Below are 6 crystals with the cubic Laves structure. Their density, density of states near the Fermi level and volume per atom come from calculations with LDA, run in GPAW. The mean atomic mass follows from the formula alone. No calculation of the crystal is needed for it.

| crystal | density (g/cm³) | mean atomic mass (u) | DOS within 0.2 eV of the Fermi level (states/eV per atom) | volume per atom (Å³) |
|---|---|---|---|---|
| ScNi2 | 7.08 | 54.1 | 0.668 | 12.70 |
| HfNi2 | 12.72 | 98.6 | 0.673 | 12.88 |
| BaRh2 | 9.83 | 114.4 | 1.292 | 19.32 |
| LuRh2 | 12.93 | 126.9 | 0.558 | 16.30 |
| YIr2 | 15.31 | 157.8 | 0.574 | 17.11 |
| Au2Bi | 16.20 | 201.0 | 0.226 | 20.60 |

Most crystals with a larger volume per atom also have a higher mean atomic mass. This is a tendency, not a strict rule. The tendency does not hold everywhere. Take BaRh2 and LuRh2. The volume per atom of BaRh2 is 19.32 Å³ and that of LuRh2 is 16.30 Å³, so BaRh2 has the larger volume per atom. Even so, the mean atomic mass of BaRh2 is lower than that of LuRh2, 114.4 u compared with 126.9 u.